The refractive index and minimum optical phonon frequency were calculated for 13 crystals that contain magnesium. The method is PBE. The program is the unnamed code.

| crystal | long-wavelength refractive index | min. optical phonon at Γ (cm⁻¹) |
|---|---|---|
| MgF2 (fluorite) | 1.464 | 226.5 |
| MgSnB2O6 (R-3) | 1.849 | 206.4 |
| Mg2ZnO3 (P-3m1) | 1.953 | 127.8 |
| MgF2 (P4_2/mnm) | 1.418 | 92.5 |
| Ba3MgNb2O9 (P-3m1) | 2.199 | 90.0 |
| MgS (wurtzite) | 2.008 | 89.5 |
| SrMgH4 (Cmc2_1) | 2.030 | 81.3 |
| Mg3Zn3TeSe3S2 (P31m) | 2.427 | 55.3 |
| MgCdSe2 (P3m1) | 2.417 | 44.9 |
| MgS (P3m1) | 2.010 | 35.6 |
| Mg3Te2Se (P3m1) | 2.303 | 35.1 |
| MgSe (P6_3mc) | 2.162 | 19.7 |
| Sr2MgWO6 (I4/m) | 2.084 | -25.8 |

The refractive index and the minimum optical phonon frequency tend to move in opposite directions. A higher refractive index mostly goes with a lower minimum optical phonon frequency. Compare Mg3Zn3TeSe3S2 and Sr2MgWO6. Mg3Zn3TeSe3S2 has a higher refractive index, 2.427 against 2.084. Yet its minimum optical phonon frequency is higher, 55.3 cm⁻¹ against -25.8 cm⁻¹.

In the table, a negative phonon frequency stands for an imaginary frequency. An imaginary frequency means that the structure is not stable in this form.